**Density of states near the Fermi level, defect formation energy and outward shift of the neighbours of point defects in crystals that contain carbon**

The table below lists the density of states near the Fermi level, defect formation energy and outward shift of the neighbours of 13 point defects in crystals that contain carbon, all calculated with r2SCAN in VASP.

```
crystal     crystal structure                                              defect  DOS within 0.4 eV of the Fermi level (states/eV per atom)  defect formation energy (eV)  mean outward shift of neighbours (Å)
TiWMoC2                   R3m  C vacancy (next to 3 Mo and 3 W), cell of 34 atoms                                                       0.53                          −0.9                                 −0.06
Ta8C5                    R-3m           C vacancy (site 3 of 3), cell of 25 atoms                                                       0.47                           0.1                                  0.00
TaSiC2                   P3m1                        Si vacancy, cell of 35 atoms                                                       0.31                           3.0                                  0.40
HfTaNbC3                 P3m1                 Ta-on-Hf antisite, cell of 24 atoms                                                       0.30                           1.1                                 −0.03
TiTa2C3                  Immm                 Ti-on-Ta antisite, cell of 30 atoms                                                       0.29                          −0.8                                 −0.01
Ta3CN2                   Pmm2     C-on-N antisite (site 3 of 3), cell of 24 atoms                                                       0.25                           2.4                                  0.00
Ta3AlC2              P6_3/mmc                  C-on-Al antisite, cell of 48 atoms                                                       0.23                           5.2                                 −0.06
Hf4C3N                  Pm-3m                         N vacancy, cell of 31 atoms                                                       0.19                           4.4                                  0.08
Si4Ge3C                   R3m          Si vacancy (site 2 of 4), cell of 31 atoms                                                       0.17                           1.4                                  0.26
Si4Ge2SnC3               P3m1   Si-on-Ge antisite (site 2 of 2), cell of 30 atoms                                                       0.13                          −0.3                                 −0.03
Ge7C                     P3m1    C-on-Ge antisite (site 3 of 7), cell of 32 atoms                                                       0.12                           2.4                                 −0.29
ZrHfAl4C5                 R3m   Hf-on-Al antisite (site 2 of 4), cell of 33 atoms                                                       0.10                          −0.5                                  0.09
Si2GeC                    R3m   Ge-on-Si antisite (next to 1 C), cell of 28 atoms                                                       0.08                           0.6                                  0.04
```

The C vacancy in TiWMoC2 has the highest density of states near the Fermi level in the table at 0.53 states/eV per atom, while the Ge-on-Si antisite in Si2GeC has the lowest at 0.08 states/eV per atom. Comparing the outward shift of the neighbours with the density of states near the Fermi level row by row, no consistent pattern shows up. Taking only the 4 crystals that contain germanium, the average density of states near the Fermi level is 0.12 states/eV per atom, compared with 0.30 states/eV per atom for those that do not. The defects are neutral, and their energies refer to atoms exchanged with the pure elements.